This table covers 9 crystals of two elements. Their volume per atom, density and density of states near the Fermi level come from RPBE+D3 calculations run in GPAW. The mean atomic mass comes from the chemical formula, not from the calculations.

```
crystal               mean atomic mass (u)  volume per atom (Å³)  density (g/cm³)  DOS within 0.2 eV of the Fermi level (states/eV per atom)
SiC (NiAs type)                       20.0                 8.475              3.9                                                       0.11
SiC (WC type)                         20.0                 9.089              3.7                                                       0.28
LaB6 (Pm-3m)                          29.1                10.209              4.7                                                       0.13
SiC (Cm)                              20.0                10.604              3.1                                                       0.17
Be2Si (antifluorite)                  15.4                12.051              2.1                                                       0.14
GaP (rock salt)                       50.3                17.168              4.9                                                       0.55
Al2Au (antifluorite)                  83.6                18.109              7.7                                                       0.30
In2Au (antifluorite)                 142.2                24.619              9.6                                                       0.36
InSe (zinc blende)                    96.9                35.664              4.5                                                       0.59
```

- Where the density of states near the Fermi level is higher, the volume per atom is usually larger too.
- SiC (WC type) and Be2Si run against this tendency: SiC (WC type) has the higher density of states near the Fermi level (0.28 states/eV per atom against 0.14 states/eV per atom), yet its volume per atom is smaller, 9.089 Å³ against 12.051 Å³.
- Of all entries, InSe reaches the highest density of states near the Fermi level (0.59 states/eV per atom) and SiC (NiAs type) the lowest (0.11 states/eV per atom).